The following table contains calculated values of transverse speed of sound and maximum zone-centre phonon frequency without LO shift for 8 crystals of space group Cm. The calculations were carried out in the unnamed code with PBEsol.

| crystal | transverse speed of sound (km/s) | max. phonon at Γ, no LO shift (cm⁻¹) |
|---|---|---|
| HgCdSe2 | 1.46 | 181 |
| ZnCd3HgTe5 | 1.58 | 174 |
| ZnCdHg4S6 | 1.62 | 299 |
| ZnCd3HgS5 | 1.91 | 306 |
| CdCu2SnSe3S | 1.99 | 305 |
| Al2Ga3InSb6 | 2.32 | 312 |
| Sc2NbSbO8 | 3.43 | 854 |
| Y2ScAlN4 | 4.45 | 620 |

The lowest transverse speed of sound in this set, 1.46 km/s, belongs to HgCdSe2, and the highest transverse speed of sound, 4.45 km/s, belongs to Y2ScAlN4. When the crystals are compared in pairs, the one with the higher transverse speed of sound usually also has the higher maximum zone-centre phonon frequency without LO shift.

An exception to this tendency is formed by ZnCd3HgTe5 and HgCdSe2. The transverse speed of sound of ZnCd3HgTe5 is higher (1.58 km/s against 1.46 km/s), yet its maximum zone-centre phonon frequency without LO shift (174 cm⁻¹) is lower than that of HgCdSe2 (181 cm⁻¹). For the 5 crystals that contain cadmium, the transverse speed of sound averages 1.71 km/s. The remaining crystals average 3.40 km/s.